This table holds calculated values of formation energy, degree of spin polarisation near the Fermi level and density of states near the Fermi level for 12 crystals that contain aluminium. The calculations used PBE and were run in VASP. No calculation was needed for the mean atomic mass, which follows from the formula.

```
crystal,structure,formation energy (eV/atom),degree of spin polarisation (%),mean atomic mass (u),DOS within 0.2 eV of the Fermi level (states/eV per atom)
Al5Co2PtRu2,P4mm,-0.70,4.58,65.00,0.42
Y2TiAlO6,Fm-3m,-3.06,56.16,34.87,0.42
HfCrAlC,P6_3mc,-0.38,9.42,67.37,0.48
Al3CoAg2,P3m1,-0.12,17.35,59.27,0.53
VAl2BiO6,R3,-2.25,100.00,40.99,0.54
Mn2AlAs,P2_1,-0.21,27.47,52.95,0.57
MnAl2W,P4/mmm,-0.07,5.47,73.19,0.62
Al3Co2Cu3,P-6m2,-0.16,3.86,48.68,0.67
Al2Cu3Ru3,R-3m,-0.05,8.01,68.48,0.68
Mn3Al3Rh2,P-6m2,-0.33,19.77,56.45,0.71
Al2FeRu,P4/mmm,-0.48,49.16,52.72,0.93
AlCoNi,I4mm,-0.30,62.84,48.20,1.42
```

VAl2BiO6 reaches the highest degree of spin polarisation near the Fermi level in the table (100.00 %), while Al3Co2Cu3 has the lowest (3.86 %). The table shows a tendency for the mean atomic mass to drop as the degree of spin polarisation near the Fermi level rises. HfCrAlC and Al3Co2Cu3 go against this tendency. HfCrAlC has the higher degree of spin polarisation near the Fermi level (9.42 % against 3.86 %), yet its mean atomic mass, 67.37 u, is higher than that of Al3Co2Cu3, 48.68 u.